**A computational survey of maximum atomic spin moment and work function in films with (10-10) faces**

We report the maximum atomic spin moment and work function of 7 films with (10-10) faces. All values were obtained from LDA calculations performed with VASP 6.6.1. Structural relaxation preceded the present calculations and was carried out with PBEsol.

```
crystal              crystal structure                     film  max. spin moment of an atom (μB)  work function (eV)
FeGe(10-10)                     P6/mmm                   15.6 Å                             1.273               4.811
MnFeTe2(10-10)                   P-3m1                   14.1 Å                             3.404               4.841
Ti2Cr2Sb3P(10-10)                    –   14 Å, P at the surface                             2.512               4.773
MnSe(10-10)                  NiAs type                    6.5 Å                             3.540               4.977
Mn5Pd3Pt2Ge5(10-10)                  –  10 Å, Pt at the surface                             3.413               5.031
MnPdTe2(10-10)                   P-3m1                   14.3 Å                             3.581               4.991
TiCrSb2(10-10)                       –  14 Å, Sb at the surface                             2.743               4.921
```

The maximum atomic spin moment generally follows the work function, being larger in crystals whose work function is larger. A counterexample is given by FeGe(10-10) and Ti2Cr2Sb3P(10-10). With a work function of 4.811 eV, FeGe(10-10) exceeds Ti2Cr2Sb3P(10-10) (4.773 eV) in this respect, but its maximum atomic spin moment, 1.273 μB, is smaller than the 2.512 μB found for Ti2Cr2Sb3P(10-10). Of all entries, MnPdTe2(10-10) shows the largest maximum atomic spin moment, 3.581 μB, whereas the maximum atomic spin moment of FeGe(10-10), 1.273 μB, is the smallest. Crystals that contain manganese, 4 in number, show a mean maximum atomic spin moment of 3.484 μB, whereas the others show a mean of 2.176 μB.